## Crystals that contain silicon: Young's modulus, density and volume per atom

The values below are calculated with PET-OMat-S in UPET 0.3.1 and cover the Young's modulus, density and volume per atom of 10 crystals that contain silicon.

```
crystal,structure,Young's modulus (GPa),density (g/cm³),volume per atom (Å³)
Pt8Si3Ge,Pm,108.00,15.6,15.3
Si7Ge8Sn,Pm,116.81,4.1,22.8
Nb2CoNi2Si4,P3m1,137.92,5.9,14.7
Si4Ge,C2/m,138.89,2.9,21.0
HfNi2MoSi8,P2/m,170.09,5.6,15.1
CoPtSiGe,P2_1/m,178.64,10.3,14.3
CoSi2,fluorite,208.96,5.0,12.8
MnCo2RuSi2,P-3m1,246.93,7.8,11.7
HfTiTa2Si8,P2,266.80,7.5,14.9
SiC3,P-4m2,556.66,3.3,8.1
```

SiC3 has the highest Young's modulus in the table (556.66 GPa), and Pt8Si3Ge has the lowest Young's modulus (108.00 GPa). Crystals with a higher Young's modulus tend to have a smaller volume per atom, although the trend is not strict. The tendency does not hold for HfNi2MoSi8 and Nb2CoNi2Si4. With a Young's modulus of 170.09 GPa, HfNi2MoSi8 exceeds Nb2CoNi2Si4 (137.92 GPa) in this respect, but its volume per atom of 15.1 Å³ is larger than that of Nb2CoNi2Si4, which is 14.7 Å³. Nb2CoNi2Si4 and Si4Ge have nearly the same Young's modulus (137.92 GPa and 138.89 GPa), but their volume per atom differs clearly (14.7 Å³ against 21.0 Å³). Separating the 4 crystals that contain germanium from the rest gives mean values of Young's modulus of 135.58 GPa and 264.56 GPa, respectively.